### Calculated density, maximum zone-centre phonon frequency without LO shift, longitudinal speed of sound and Debye temperature for a set of crystals of space group Amm2 that contain carbon

We report the density, maximum zone-centre phonon frequency without LO shift, longitudinal speed of sound and Debye temperature of 11 crystals of space group Amm2 that contain carbon. All values were obtained from PET-OMAD-S calculations performed with UPET.

```
crystal	density (g/cm³)	max. phonon at Γ, no LO shift (cm⁻¹)	longitudinal speed of sound (km/s)	elastic Debye temperature (K)
TiSi3C4	3.391	802	9.9	830
ZrSi3C4	3.930	821	8.6	672
HfSi3C4	5.508	842	7.4	591
Mo3B2C	8.258	1172	7.4	591
Nb3B2C	7.259	1045	7.3	597
Mo6BC3	9.493	575	7.0	525
Ta2WCN2	14.410	748	6.2	525
ZrHf3CN3	12.090	640	6.2	527
Ta5NbC3N3	12.821	771	6.2	511
GeSn4C3	6.472	554	5.1	352
GePb4C3	9.095	476	3.5	218
```

With some exceptions, the crystals with a higher longitudinal speed of sound also show a higher Debye temperature. A counterexample is given by HfSi3C4 and Nb3B2C. With a longitudinal speed of sound of 7.4 km/s, HfSi3C4 exceeds Nb3B2C (7.3 km/s) in this respect, but its Debye temperature, 591 K, is lower than the 597 K found for Nb3B2C.

For the 3 entries that contain silicon, the mean Debye temperature amounts to 698 K, as against 481 K for the rest. Of all entries, TiSi3C4 shows the highest Debye temperature, 830 K, whereas the Debye temperature of GePb4C3, 218 K, is the lowest.